Calculated mean nearest-neighbour distance and density of crystals that contain zirconium

Calculated with PBE in Quantum ESPRESSO, the mean nearest-neighbour distance and density of 10 crystals that contain zirconium are collected in the table below. No calculation is behind the mean atomic mass. It is fixed by the formula.

```
crystal,structure,mean atomic mass (u),mean nearest-neighbour distance (Å),density (g/cm³)
Zr2HfN3,Immm,67,2.270,9.30
Zr4Mo2CN,P-3m1,73,2.454,7.45
Ba4ZrHfSn2O12,I4/mmm,62,2.264,7.00
Zr2CO,P4/mmm,53,2.318,6.96
Zr2SnPbH6,Amm2,51,1.982,6.85
Ba4Zr2TiNbO12,I4/mmm,53,2.221,6.15
ZrTi2N3,I4/mmm,38,2.102,5.98
Sr2ZrRuO6,Pmna,46,2.134,5.78
Li2ZrWO6,R3,38,1.968,5.78
ZrTiO4,I4_1/amd,34,1.863,4.48
```

Mean atomic mass and mean nearest-neighbour distance tend to rise together here, with some exceptions. One exception: Ba4ZrHfSn2O12 has the higher mean atomic mass (62 u against 53 u for Zr2CO), yet its mean nearest-neighbour distance (2.264 Å) is smaller than that of Zr2CO (2.318 Å).